Crystals that contain aluminium and their calculated density and mean nearest-neighbour distance

For 16 crystals that contain aluminium the table gives density and mean nearest-neighbour distance. The numbers were calculated with MEAM, run in LAMMPS 22 Jul 2025. The mean atomic mass column comes from the formula alone, not from the calculations.

| crystal | structure | density (g/cm³) | mean atomic mass (u) | mean nearest-neighbour distance (Å) |
|---|---|---|---|---|
| MgAl | CsCl type | 2.141 | 26 | 2.96 |
| Al2Ni | Immm | 4.680 | 38 | 2.53 |
| MgAl3 | P6_3/mmc | 2.396 | 26 | 2.87 |
| TiAl2 | I4_1/amd | 3.420 | 34 | 2.83 |
| AlN | zinc blende | 3.273 | 20 | 1.89 |
| AlN | wurtzite | 3.260 | 20 | 1.89 |
| Ti3Al | P6_3/mmc | 4.171 | 43 | 2.83 |
| AlN | R3m | 3.268 | 20 | 1.89 |
| Al2Pt | antifluorite | 7.824 | 83 | 2.58 |
| AlFe | CsCl type | 5.529 | 41 | 2.53 |
| Al4Co3Ni | R3 | 5.821 | 43 | 2.40 |
| Ti6AlNi | Pm-3 | 4.767 | 47 | 2.58 |
| Al2CoNi | Pmma | 6.008 | 43 | 2.46 |
| TiAlNi2 | Heusler | 6.543 | 48 | 2.51 |
| TiAlNi4 | F-43m | 6.977 | 52 | 2.49 |
| TiAl2N3 | Pmmn | 4.392 | 24 | 2.07 |

Sort by mean atomic mass and the density mostly climbs along, though a few crystals step out of line. MgAl breaks this: its mean atomic mass is higher than that of AlN (zinc blende), 26 u against 20 u, yet its density is lower, 2.141 g/cm³ against 3.273 g/cm³. MgAl is less dense than AlN (zinc blende) despite its heavier atoms because they take up more room, 19.89 Å³ per atom against 10.40 Å³. Density is mean atomic mass divided by volume per atom, so the larger volume explains it.